**Computed density of states near the Fermi level and distance to the site's neighbours of tin-doped crystals**

Listed are 12 tin-doped crystals with their density of states near the Fermi level and distance to the site's neighbours, as calculated in VASP with PBE.

```
crystal	crystal structure	defect	DOS within 0.4 eV of the Fermi level (states/eV per atom)	mean distance to neighbours (Å)
AlGaAsN	P3m1	Sn-doped, cell of 36 atoms	0.2	2.533
MnPtSb	half-Heusler	Sn-doped, cell of 24 atoms	0.3	2.712
Hf2TiN3	I4/mmm	Sn-doped, cell of 30 atoms	0.4	2.237
Ga4PN3	P3m1	Sn-doped, cell of 32 atoms	0.1	2.580
Al2AsP	P-3m1	Sn-doped, cell of 48 atoms	0.2	2.770
Al4CuPt	I422	Sn-doped, cell of 24 atoms	0.4	3.078
LiFeAs	P4/nmm	Sn-doped, cell of 24 atoms	0.6	2.610
Ti2CN	P4/mmm	Sn-doped, cell of 32 atoms	0.3	2.214
HfTi3N4	R-3m	Sn-doped, cell of 32 atoms	0.4	2.190
MgAl	R-3m	Sn-doped, cell of 32 atoms	0.4	3.113
MoP2	Cmc2_1	Sn-doped, cell of 36 atoms	0.2	2.432
NiSi	Pnma	Sn-doped, cell of 32 atoms	0.3	2.589
```

In distance to the site's neighbours, the table spanned 2.190 Å (Sn-doped HfTi3N4) to 3.113 Å (Sn-doped MgAl). The distance to the site's neighbours and the density of states near the Fermi level did not follow each other in any clear way here.

Of the crystals listed, 3 contain titanium. Their mean distance to the site's neighbours was 2.214 Å, that of the others 2.713 Å. With a distance to the site's neighbours of 2.580 Å, Sn-doped Ga4PN3 was close to Sn-doped LiFeAs at 2.610 Å. In density of states near the Fermi level, however, the two stood apart, at 0.1 states/eV per atom and 0.6 states/eV per atom.